The rows hold 14 crystals that contain bismuth. Their density, density of states near the Fermi level and volume per atom are calculated values, obtained with PBE in Quantum ESPRESSO. Mean atomic mass comes from the formula alone, not from the calculations.

```
crystal                   density (g/cm³)  DOS within 0.2 eV of the Fermi level (states/eV per atom)  volume per atom (Å³)  mean atomic mass (u)
Ba3SrBi2 (Immm)                      5.67                                                       0.48                44.760                 152.9
LaBi (CsCl type)                     8.67                                                       0.94                33.310                 173.9
Cd2BiPTe6 (P31m)                     6.45                                                       0.52                31.680                 123.0
LaBi3 (Cu3Au type)                  10.04                                                       0.58                31.651                 191.5
PtBi2 (P31m)                        12.53                                                       0.41                27.088                 204.3
Mg2Bi (P-6m2)                        5.38                                                       0.54                26.506                  85.9
YMnBi2 (I4/mmm)                      8.94                                                       0.52                26.091                 140.5
SrFe2Bi2 (I4/mmm)                    8.32                                                       0.49                24.647                 123.5
CoNiSi2Bi2 (R3m)                     8.66                                                       0.53                18.920                  98.6
AuPd2Bi (Heusler)                   13.75                                                       0.39                18.688                 154.7
AgPd2Bi (Heusler)                   11.80                                                       0.40                18.631                 132.4
KBiO3 (cubic perovskite)             6.28                                                       0.43                15.646                  59.2
Sc2MnBiO6 (R3)                       5.93                                                       0.40                12.596                  45.0
TiZnBi2O6 (P4/mmm)                   8.43                                                       0.06                12.362                  62.7
```

At the top for density stands AuPd2Bi, with 13.75 g/cm³. At the bottom stands Mg2Bi, with 5.38 g/cm³. Where the density is higher, the mean atomic mass is mostly higher too. CoNiSi2Bi2 and Ba3SrBi2 go against this. CoNiSi2Bi2 has the higher density (8.66 g/cm³ against 5.67 g/cm³) but the lower mean atomic mass (98.6 u against 152.9 u). Ba3SrBi2 is less dense than CoNiSi2Bi2, although its atoms are heavier. They take up more room: 44.760 Å³ per atom, against 18.920 Å³. Density is mean atomic mass over volume per atom, so this explains it fully. AgPd2Bi and LaBi are another exception. AgPd2Bi has the higher density, 11.80 g/cm³ against 8.67 g/cm³. Yet its mean atomic mass is lower, 132.4 u against 173.9 u. Heavier atoms, yet lower density: this holds for LaBi compared with AgPd2Bi because its atoms take more room, 33.310 Å³ against 18.631 Å³. Density is mass per atom over volume per atom. LaBi and CoNiSi2Bi2 match in density (8.67 g/cm³, 8.66 g/cm³) but not in mean atomic mass (173.9 u, 98.6 u).

PBE usually overestimates volumes slightly. The densities are then slightly underestimated. Not every crystal here is known to be makeable. Calculations of this kind cannot tell, and some exist only on paper.